**Table of maximum atomic spin moment and gap between filled and empty levels for point defects in crystals that contain zinc**

Below are the maximum atomic spin moment and gap between filled and empty levels of 9 point defects in crystals that contain zinc. All values come from HSE06 calculations run in VASP. Geometries were taken from a prior relaxation with PBEsol.

```
crystal   crystal structure                                                                defect  max. spin moment of an atom (μB)  gap between filled and empty levels (eV)
Mg2Zn3O5               Imm2                                            Ni-doped, cell of 30 atoms                             1.732                                       2.7
ZnO                    Imm2                        25% N, −4.5% biaxial strain in the (110) plane                             0.451                                       0.1
Zn2SeS                   Cm                            Zn vacancy (site 1 of 6), cell of 35 atoms                             0.286                                       0.1
ZnS                  P6_3mc                                      H interstitial, cell of 33 atoms                             0.245                                       1.1
MgZn2O3                C2/m                            Zn vacancy (site 2 of 2), cell of 23 atoms                             0.240                                       0.0
MgZnO2                 R-3m                                          Zn vacancy, cell of 27 atoms                             0.196                                       0.0
ZnGeO3                  R3c                                   Zn-on-Ge antisite, cell of 40 atoms                             0.186                                       0.3
MgZnSe2                P3m1  Br-doped, −0.8% biaxial strain in the (0001) plane, cell of 36 atoms                             0.038                                       0.0
K3ZnH5               I4/mcm                                          Zn vacancy, cell of 35 atoms                             0.029                                       1.2
```

Here the maximum atomic spin moment shows no consistent relation to the gap between filled and empty levels.